**Crystals of space group Pmma: calculated lattice parameter b, band gap and mean nearest-neighbour distance**

The lattice parameter b, band gap and mean nearest-neighbour distance in this table belong to 6 crystals of space group Pmma and result from calculations with HSE06 in VASP.

```json
[
  {"crystal": "AlHgNO", "b (Å)": 3.2688, "band gap (eV)": 3.2, "mean nearest-neighbour distance (Å)": 1.8612},
  {"crystal": "ZrTiO4", "b (Å)": 3.8729, "band gap (eV)": 3.6, "mean nearest-neighbour distance (Å)": 1.9776},
  {"crystal": "KNaNb2O6", "b (Å)": 3.9555, "band gap (eV)": 2.9, "mean nearest-neighbour distance (Å)": 2.1340},
  {"crystal": "AgHgSCl", "b (Å)": 4.6322, "band gap (eV)": 2.6, "mean nearest-neighbour distance (Å)": 2.4970},
  {"crystal": "SiSn", "b (Å)": 4.2480, "band gap (eV)": 0.3, "mean nearest-neighbour distance (Å)": 2.5193},
  {"crystal": "AgHgSI", "b (Å)": 4.6680, "band gap (eV)": 2.3, "mean nearest-neighbour distance (Å)": 2.5852}
]
```

The mean nearest-neighbour distance is largest for AgHgSI, at 2.5852 Å, and smallest for AlHgNO, at 1.8612 Å. In general, a larger lattice parameter b goes with a larger mean nearest-neighbour distance in this table. AgHgSCl and SiSn go against the tendency. The lattice parameter b of AgHgSCl is larger (4.6322 Å, compared with 4.2480 Å), and still its mean nearest-neighbour distance is smaller: 2.4970 Å compared with 2.5193 Å.